# Density of states near the Fermi level, outward shift of the neighbours and maximum shift of a host atom for a set of point defects in crystals that contain nitrogen

This entry collects 10 point defects in crystals that contain nitrogen. For each one, the density of states near the Fermi level, outward shift of the neighbours and maximum shift of a host atom were calculated with PBEsol, and the runs were done in the unnamed code.

```
crystal    crystal structure                                                                                     defect  DOS within 0.4 eV of the Fermi level (states/eV per atom)  mean outward shift of neighbours (Å)  max. shift of a host atom (Å)
TaNbN2                 P-6m2                                                                N vacancy, cell of 47 atoms                                                      0.250                                -0.008                           0.05
MoN                 P6_3/mmc                                                                N vacancy, cell of 31 atoms                                                      0.429                                 0.001                           0.06
ZrHfTi4N6               C2/m                                          Hf-on-Ti antisite (site 1 of 2), cell of 24 atoms                                                      0.362                                 0.041                           0.05
HfTiN                   Cmmm                                        N vacancy (next to 2 Hf and 4 Ti), cell of 23 atoms                                                      0.575                                 0.043                           0.09
Zr3Ti4N7                C2/m                                          Zr-on-Ti antisite (site 1 of 2), cell of 42 atoms                                                      0.393                                 0.058                           0.07
Ti2CN                   R-3m                                                                N vacancy, cell of 27 atoms                                                      0.294                                 0.080                           0.08
Zr4CN3                P4/mmm         N vacancy (site 2 of 2), +2.4% biaxial strain in the (001) plane, cell of 31 atoms                                                      0.310                                 0.101                           0.11
Sc5N4                   R-3m                                                 Sc vacancy (site 3 of 3), cell of 35 atoms                                                      0.241                                 0.130                           0.14
Zr2CN                   Pmmm  Zr vacancy (next to 2 C and 4 N), +3% biaxial strain in the (100) plane, cell of 31 atoms                                                      0.209                                 0.132                           0.15
HfMoN2                 P-6m2                                                               Mo vacancy, cell of 31 atoms                                                      0.447                                 0.197                           0.36
```

As a rough rule in this set, the larger the maximum shift of a host atom, the larger the outward shift of the neighbours, with some pairs breaking the pattern. A case that breaks the pattern is the N vacancy in MoN. Its maximum shift of a host atom of 0.06 Å is larger than the 0.05 Å of the Hf-on-Ti antisite in ZrHfTi4N6, and yet its outward shift of the neighbours, at 0.001 Å, is smaller than the 0.041 Å of the Hf-on-Ti antisite in ZrHfTi4N6.